Mean nearest-neighbour distance and formation energy of crystals that contain arsenic

The table lists 9 crystals that contain arsenic with their mean nearest-neighbour distance and formation energy. Every value comes from my r2SCAN calculations in VASP 6.6.1.

```
crystal              mean nearest-neighbour distance (Å)  formation energy (eV/atom)
AlIn4Sb4As (R-3m)                                  2.919                       −0.05
NbCd2SbAs4 (Pmm2)                                  2.566                       −0.05
BeCdGe2As4 (I-4)                                   2.375                       −0.16
GaIn2SbAs2 (I-4m2)                                 2.610                       −0.31
Ta2Nb3As5 (C2/m)                                   2.597                       −0.32
Al3InSb2As2 (P-4m2)                                2.579                       −0.36
AlGa2SbAs2 (Pm)                                    2.486                       −0.40
Nb3AsP2 (Fdd2)                                     2.553                       −0.99
Ba2AsCl (R-3m)                                     3.282                       −2.01
```

For the 5 crystals that contain antimony I get a mean formation energy of −0.23 eV/atom, against −0.87 eV/atom for all the others. In this table, mean nearest-neighbour distance does not follow formation energy in any consistent direction.